### Ionisation energy, electron affinity and minimum direct gap of films that contain silicon, calculated values

Using RPBE in SIESTA, we calculated the ionisation energy, electron affinity and minimum direct gap of 11 films that contain silicon, which the table below summarizes. All structures used here were relaxed beforehand with PBE.

```
crystal          crystal structure             film  ionisation energy (eV)  electron affinity (eV)  minimum direct gap (eV)
SnSiO4(100)                 Pmn2_1            6.0 Å                     7.2                     6.0                    1.244
SiGeN2O(010)                    Cm            7.5 Å                     6.2                     4.7                    1.562
ZnSiN2(11-20)                 P3m1            7.7 Å                     4.9                     3.8                    1.129
ZrSiO4(110)               I4_1/amd            9.4 Å                     7.6                     3.5                    4.276
TiSiC2(11-20)               P6_3mc            6.4 Å                     3.7                     3.0                    0.963
SiGe(11-20)                   P3m1  6.0 Å, H-capped                     4.7                     3.0                    1.672
Si2N2O(110)                 Cmc2_1           18.9 Å                     6.6                     2.9                    3.787
Si3Ge2Sn(11-20)               P3m1  4.1 Å, H-capped                     5.0                     2.8                    2.190
SiO2(100)                   C222_1            4.4 Å                     8.3                     2.8                    5.531
HfSiO4(001)                 I4_1/a            7.9 Å                     7.2                     2.6                    4.653
Sc2TiSiO7(010)                  Cm            4.4 Å                     4.9                     1.9                    3.119
```

Crystals with a larger minimum direct gap tend to have a higher ionisation energy as well. Sc2TiSiO7(010) departs from this trend. Its minimum direct gap is larger than that of SnSiO4(100) (3.119 eV against 1.244 eV), yet its ionisation energy is lower (4.9 eV against 7.2 eV). The 7 crystals that contain oxygen have a mean minimum direct gap of 3.453 eV, compared with 1.488 eV for the others.